Calculated with PBE in VASP 6.6.1, the formation energy and volume per atom of 12 crystals of space group P6_3/mmc that contain rhenium are summarized in the following table. Only the mean atomic mass is derived from the formula, not from the calculations.

| crystal | formation energy (eV/atom) | volume per atom (Å³) | mean atomic mass (u) |
|---|---|---|---|
| Re2N | 0.03 | 11.63 | 129 |
| Hf9CoRe4 | -0.35 | 19.20 | 172 |
| Ho9VRe3Pb | -0.04 | 24.90 | 164 |
| ScRe2 | -0.34 | 17.32 | 139 |
| Zr2VRe3 | -0.39 | 17.28 | 132 |
| Fe2Re | -0.01 | 11.80 | 99 |
| Hf9FeRe3Sb | -0.27 | 20.17 | 167 |
| ZrRe2 | -0.37 | 17.53 | 155 |
| Mn9CoRe4 | 0.34 | 14.39 | 93 |
| Zr9NiRe4 | -0.29 | 19.85 | 116 |
| Mn9Ru3ReB | 0.27 | 13.76 | 71 |
| Hf9Mn3ReAs | -0.26 | 18.92 | 145 |

Of all entries, Ho9VRe3Pb has the largest volume per atom (24.90 Å³) and Re2N the smallest (11.63 Å³). Across the table, volume per atom and mean atomic mass broadly rise together. Exceptions do occur. Mn9CoRe4 has a larger volume per atom than Re2N (14.39 Å³ against 11.63 Å³), yet its mean atomic mass is lower (93 u against 129 u). A further exception is Zr9NiRe4 compared with ScRe2: its volume per atom is larger (19.85 Å³ against 17.32 Å³), yet its mean atomic mass is lower (116 u against 139 u).